### Crystals of three elements: density and volume per atom

This table covers 11 crystals of three elements. It shows density and volume per atom. These were computed with PBEsol, using GPAW. The mean atomic mass does not depend on the method. It follows from the formula.

```
crystal,density (g/cm³),volume per atom (Å³),mean atomic mass (u)
CeGa2Ir2 (I4/mmm),12.368,17.8,132.8
Cr2FeS4 (spinel),4.170,16.4,41.2
ScRuB (P-62m),6.928,12.5,52.3
HfPtS4 (P-4m2),7.680,18.1,83.6
Rb2MnTe2 (Ibam),4.171,38.3,96.2
Li2AuP (P6_3/mmc),6.587,15.2,60.5
Si3Pb3N8 (R3),7.580,12.8,58.4
Na3ClO (Pm-3m),2.215,18.1,24.1
NaPt3B (P6/mmm),14.075,14.6,123.8
RbOs2O6 (Fd-3m),7.278,14.2,62.4
V6GePb (P-6m2),8.398,14.5,73.2
```

Mean atomic mass and density tend to go together. Where the mean atomic mass is higher, the density is usually higher too. Rb2MnTe2 and Si3Pb3N8 are one exception. The mean atomic mass of Rb2MnTe2 is higher (96.2 u against 58.4 u). But its density is lower (4.171 g/cm³ against 7.580 g/cm³). Compare Rb2MnTe2 and Si3Pb3N8. The atoms of Rb2MnTe2 are heavier, but each takes up 38.3 Å³, while in Si3Pb3N8 each takes up 12.8 Å³. Density equals mean atomic mass over volume per atom. So the larger volume makes Rb2MnTe2 the less dense crystal.